We ran CHGNet 0.3.0 calculations in the chgnet package for 19 crystals that contain oxygen. The table gives the resulting density and volume per atom for each of them.

```json
[
  {"crystal": "Sc2SeO2", "structure": "I4/mmm", "density (g/cm³)": 4.5, "volume per atom (Å³)": 14.81},
  {"crystal": "MnPdO2", "structure": "P4/mmm", "density (g/cm³)": 7.1, "volume per atom (Å³)": 11.31},
  {"crystal": "HfTi3O8", "structure": "C222", "density (g/cm³)": 5.0, "volume per atom (Å³)": 12.34},
  {"crystal": "KLaZrSnO6", "structure": "I-4", "density (g/cm³)": 5.7, "volume per atom (Å³)": 14.04},
  {"crystal": "TaAlO4", "structure": "P-4m2", "density (g/cm³)": 7.3, "volume per atom (Å³)": 10.25},
  {"crystal": "Ca5ZnO6", "structure": "P-6m2", "density (g/cm³)": 3.1, "volume per atom (Å³)": 16.02},
  {"crystal": "Sr2MnSnO6", "structure": "P-3m1", "density (g/cm³)": 5.1, "volume per atom (Å³)": 14.61},
  {"crystal": "IrWO4", "structure": "P-42_1m", "density (g/cm³)": 10.5, "volume per atom (Å³)": 11.58},
  {"crystal": "Be3CdO4", "structure": "Pm", "density (g/cm³)": 4.3, "volume per atom (Å³)": 9.75},
  {"crystal": "NaLiNb2O6", "structure": "R3", "density (g/cm³)": 4.3, "volume per atom (Å³)": 12.02},
  {"crystal": "SnO2", "structure": "I4_1/amd", "density (g/cm³)": 5.8, "volume per atom (Å³)": 14.31},
  {"crystal": "TiSO5", "structure": "Pnma", "density (g/cm³)": 2.7, "volume per atom (Å³)": 14.08},
  {"crystal": "BaNi3O4", "structure": "Cmmm", "density (g/cm³)": 5.2, "volume per atom (Å³)": 15.13},
  {"crystal": "TaCrO4", "structure": "I4_1md", "density (g/cm³)": 7.3, "volume per atom (Å³)": 11.32},
  {"crystal": "Ba2LaTaO6", "structure": "R-3", "density (g/cm³)": 6.9, "volume per atom (Å³)": 16.61},
  {"crystal": "CO2", "structure": "C2", "density (g/cm³)": 2.6, "volume per atom (Å³)": 9.49},
  {"crystal": "TiV3O8", "structure": "Cmmm", "density (g/cm³)": 4.4, "volume per atom (Å³)": 10.41},
  {"crystal": "Zr2SiGeO8", "structure": "P2/m", "density (g/cm³)": 5.2, "volume per atom (Å³)": 11.03},
  {"crystal": "ZnSiO3", "structure": "C2/m", "density (g/cm³)": 4.8, "volume per atom (Å³)": 9.83}
]
```

There is no clear connection between the volume per atom and the density of these crystals. Dividing the mean atomic mass by the volume per atom gives the density. For mass in u and volume in Å³, the factor 1.6605 turns this into g/cm³.

Looking at the volume per atom column, the values range from 9.49 Å³ for CO2 up to 16.61 Å³ for Ba2LaTaO6. Averaged over the 3 crystals that contain tin, the volume per atom is 14.32 Å³. For the remaining crystals the mean is 12.25 Å³.